# Crystals that contain sulfur: density, effective hole mass and band gap

This brief collects calculated values of density, effective hole mass and band gap for 8 crystals that contain sulfur. All calculations were done with LDA in CP2K.

| crystal | density (g/cm³) | hole mass (mₑ) | band gap (eV) |
|---|---|---|---|
| MoS2 (R3m) | 5.3 | 0.6 | 0.68 |
| Mo4TeSe2S5 (Pm) | 6.2 | 0.8 | 0.36 |
| GaAg2BSe3S (P1) | 5.9 | 0.7 | 1.04 |
| MoSeS (Pm) | 6.3 | 0.8 | 0.62 |
| Mo3Se2S4 (Cm) | 5.9 | 0.7 | 0.75 |
| AlGaS3 (R32) | 3.7 | 0.6 | 1.27 |
| In4SeS3 (Pm) | 5.7 | 0.3 | 0.48 |
| CaS (rock salt) | 2.7 | 0.4 | 2.11 |

The band gap ranges from 0.36 eV for Mo4TeSe2S5 to 2.11 eV for CaS. Crystals with a higher density tend to have a smaller band gap. For GaAg2BSe3S and MoS2, the relation is reversed. The density of GaAg2BSe3S is higher (5.9 g/cm³ against 5.3 g/cm³), but its band gap is larger (1.04 eV against 0.68 eV). Of the crystals listed, 5 contain selenium. Their mean band gap is 0.65 eV, compared with 1.35 eV for the others.